Degree of spin polarisation near the Fermi level and net spin moment per atom for a set of crystals that contain cobalt

Listed: degree of spin polarisation near the Fermi level and net spin moment per atom of 13 crystals that contain cobalt, computed with LAK in VASP. Relaxation of the structures was done earlier, with PBEsol, a different method. The mean atomic mass is given by the chemical formula alone and was not calculated.

| crystal | structure | degree of spin polarisation (%) | mean atomic mass (u) | net moment per atom (μB) |
|---|---|---|---|---|
| TiAlCoIr | Pmmm | 93 | 81.5 | 0.248 |
| FeCo2Ni | P4/mmm | 65 | 58.1 | 1.788 |
| MnCoNi6 | P4/mmm | 63 | 58.3 | 1.288 |
| Fe4Co3Ni | P4/mmm | 60 | 57.4 | 2.305 |
| Sr2MnCoO6 | P4/mmm | 58 | 38.5 | 0.630 |
| MnCo2Ni | P4/mmm | 51 | 57.9 | 1.908 |
| CoNiCu2 | R-3m | 51 | 61.2 | 0.634 |
| Sr2CrCoO6 | P4/mmm | 41 | 38.2 | 0.464 |
| FeCo2Pt | P-6m2 | 35 | 92.2 | 1.707 |
| Al2CoNi | Pm | 35 | 42.9 | 0.316 |
| MnCoRu2Ge2 | P3m1 | 34 | 76.9 | 0.751 |
| Al2Co2Cu | R3m | 34 | 47.1 | 0.718 |
| Fe3Co | R-3m | 28 | 56.6 | 2.442 |

The net spin moment per atom and the degree of spin polarisation near the Fermi level appear unrelated here. The mean net spin moment per atom is 2.061 μB for the 4 crystals that contain iron and 0.773 μB for all others.